## On the maximum zone-centre phonon frequency without LO shift and minimum optical phonon frequency of crystals of space group P4/mmm

For 14 crystals of space group P4/mmm, the maximum zone-centre phonon frequency without LO shift and minimum optical phonon frequency were calculated with SevenNet-0 using SevenNet, and the results are gathered in the following table. Unlike the other columns, the mean atomic mass is not calculated but simply follows from the formula of each crystal.

```
crystal,"max. phonon at Γ, no LO shift (cm⁻¹)",mean atomic mass (u),min. optical phonon at Γ (cm⁻¹)
Ti2AlAgO6,823,32.7,-315.25
TiSnSO2,351,46.1,-314.36
TiGe2SnO6,865,40.8,-284.10
LaSc2AlO6,672,35.2,-280.65
LiZr2GaO6,747,35.5,-266.33
ScNbSn2O6,709,47.1,-244.42
HfTi2PbO6,761,57.7,-205.81
Sr2NbPbO6,663,57.1,-171.31
SrHfSnPbO6,761,68.8,-91.45
BaCaV2O6,568,37.5,-53.26
Ba3ZrSn2O9,672,59.0,69.66
NbVZn6,232,67.0,93.19
NiMo,219,77.3,150.05
TiZn2Co,234,59.4,162.74
```

- As a rough tendency, rather than a strict rule, the minimum optical phonon frequency is higher for those crystals whose mean atomic mass is higher.
- The comparison between TiSnSO2 and LiZr2GaO6 does not fit this picture. The mean atomic mass of TiSnSO2 is 46.1 u, higher than the 35.5 u of LiZr2GaO6, but the minimum optical phonon frequency of TiSnSO2 is lower, at -314.36 cm⁻¹ compared with -266.33 cm⁻¹.
- Of all the crystals listed, TiZn2Co shows the highest minimum optical phonon frequency (162.74 cm⁻¹), while the lowest minimum optical phonon frequency belongs to Ti2AlAgO6 (-315.25 cm⁻¹).

In the table of phonon frequencies, a negative entry denotes an imaginary frequency, which shows that the structure is not stable in the form considered here.